**Calculated net spin moment per atom and mean nearest-neighbour distance for films with (001) faces**

The table below lists the net spin moment per atom and mean nearest-neighbour distance of 14 films with (001) faces, which I calculated with PBEsol in Quantum ESPRESSO.

| crystal | crystal structure | film | net moment per atom (μB) | mean nearest-neighbour distance (Å) |
|---|---|---|---|---|
| AlCo2Ru2(001) | – | 7 Å, Co at the surface | 1.14 | 2.511 |
| CoCu2(001) | I4/mmm | 11.0 Å | 0.55 | 2.449 |
| CoCuRu(001) | – | 11 Å, Ru at the surface | 0.05 | 2.449 |
| MnFeNi2(001) | – | 9 Å, Mn at the surface | 1.84 | 2.444 |
| Co(001) | – | 10 Å, Co at the surface | 1.71 | 2.418 |
| Fe(001) | bcc | 4.3 Å | 2.80 | 2.413 |
| CoNiCu(001) | – | 11 Å, Ni at the surface | 0.81 | 2.402 |
| Co2Rh(001) | Immm | 3.8 Å | 1.52 | 2.380 |
| AlCo(001) | P2_13 | 6.8 Å | 0.31 | 2.358 |
| K2MnF4(001) | I4/mmm | 19.7 Å | 0.71 | 2.243 |
| Sr2CrO4(001) | I4/mmm | 18.8 Å | 0.28 | 2.083 |
| YCrO3(001) | Pnma | 10.4 Å | 0.60 | 1.996 |
| MnF2(001) | rutile | 6.6 Å | 1.67 | 1.989 |
| VO2(001) | P4_2/mnm | 7.0 Å | 0.20 | 1.820 |

I get the largest net spin moment per atom for Fe(001), at 2.80 μB, and the smallest net spin moment per atom for CoCuRu(001), at 0.05 μB. The mean nearest-neighbour distance and the net spin moment per atom do not appear to be related in any clear way here. Taking only the 3 crystals that contain oxygen, I get a mean net spin moment per atom of 0.36 μB, against 1.19 μB for all other entries.